## Band gaps for a set of crystals of space group Cm that contain arsenic

Table 1 lists the band gaps of 19 crystals of space group Cm that contain arsenic, calculated at the r2SCAN level with the unnamed code. Each structure had been relaxed with PBEsol before the present calculations. The mean atomic mass is not a calculated quantity but follows directly from the chemical formula. Calculations of this kind do not show whether all of these crystals can be made, and some of them exist only on paper.

```
crystal        band gap (eV)  mean atomic mass (u)
AlGaIn2As4              0.74                 78.25
AlGa3As2N2              0.00                 51.75
Al3Ga2InAs6             1.37                 65.40
Al5In3As8               1.48                 67.42
Ag2As2Te2SeS3           0.00                 79.59
Ag2As2Te3S3             0.00                 84.46
AlGa2InBi3As            0.00                122.89
Al3InAs4                1.75                 61.93
Ta2As3P                 0.00                102.94
HfMoAs4                 0.00                 95.69
Ga3InAs4                0.48                 77.96
AlGa4InAs2P4            1.66                 57.87
Ga2In2AsP3              1.13                 67.12
Ga3InSb2AsP             0.24                 84.18
Ta5SbAs3                0.00                139.03
Ga8In2Sb5As5            0.00                 88.54
In4B2AsP5               0.46                 59.22
Ag2As2TeSe2S3           0.38                 74.73
AlGa4SbAs4              0.83                 72.73
```

Averaged over the 8 crystals that contain aluminium, the band gap is 0.98 eV. The remaining ones average 0.24 eV. There is a clear tendency for the mean atomic mass to be lower in crystals whose band gap is larger. One departure from this trend involves AlGaIn2As4 and AlGa3As2N2: although the band gap of AlGaIn2As4 is larger (0.74 eV versus 0.00 eV), its mean atomic mass, 78.25 u, is higher than that of AlGa3As2N2, 51.75 u.